I've put the density, band gap and volume per atom of 6 crystals of space group C2/m into the table below. The figures come from PBE+D3(BJ) calculations run in the unnamed plane-wave code. I worked out the mean atomic mass from each formula, so it isn't a product of the calculations.

```
crystal    density (g/cm³)  mean atomic mass (u)  band gap (eV)  volume per atom (Å³)
NbCl4                  3.2                    47          0.977                24.707
As2Se2S                5.1                    68          0.575                22.064
Bi3SbTe6               7.6                   151          0.179                33.089
ZrTeSe                 6.2                    99          0.000                26.611
Pt3Te4Se2             10.1                   139          0.000                22.986
VWS4                   5.9                    61          0.000                16.905
```

On the whole, crystals with a larger band gap have a lower density, though not without exceptions. Bi3SbTe6 goes against this: its band gap is larger than that of VWS4 (0.179 eV against 0.000 eV), yet its density is higher (7.6 g/cm³ against 5.9 g/cm³).